## Table of density, formation energy and mean nearest-neighbour distance for crystals of space group Pmm2

For each of 15 crystals of space group Pmm2, the density, formation energy and mean nearest-neighbour distance were calculated with PBE in the unnamed code and entered in the table below.

```
crystal	density (g/cm³)	formation energy (eV/atom)	mean nearest-neighbour distance (Å)
Cu5AgSn2	8.9	0.0315	2.68
PtRu11	13.0	0.0035	2.64
RhRu11	12.2	-0.0047	2.65
Fe3Co5	8.4	-0.0130	2.43
IrRu11	13.1	-0.0221	2.65
LaYNi2C4	6.2	-0.3481	1.86
Fe2Co3NiP4	6.7	-0.4851	2.19
ZnCd3S4	4.5	-0.6888	2.46
TaNb3P4	7.6	-1.0180	2.54
WMoO6	5.4	-2.0429	1.82
Si3SnO8	5.0	-2.2041	1.81
Sr2TiSnO6	5.5	-2.6393	2.10
SrTi2PbO6	5.8	-2.7267	1.99
BaSrTi2O6	5.4	-3.1201	2.07
Zr3TiO8	5.5	-3.2409	2.00
```

Sorting the table by mean nearest-neighbour distance shows the density increasing for the most part. The tendency fails for ZnCd3S4 relative to LaYNi2C4: the mean nearest-neighbour distance is larger for ZnCd3S4 (2.46 Å, as against 1.86 Å), whereas the density is lower (4.5 g/cm³, as against 6.2 g/cm³). With nearly equal mean nearest-neighbour distance, 2.43 Å for Fe3Co5 and 2.46 Å for ZnCd3S4, the two crystals differ clearly in density: 8.4 g/cm³ against 4.5 g/cm³.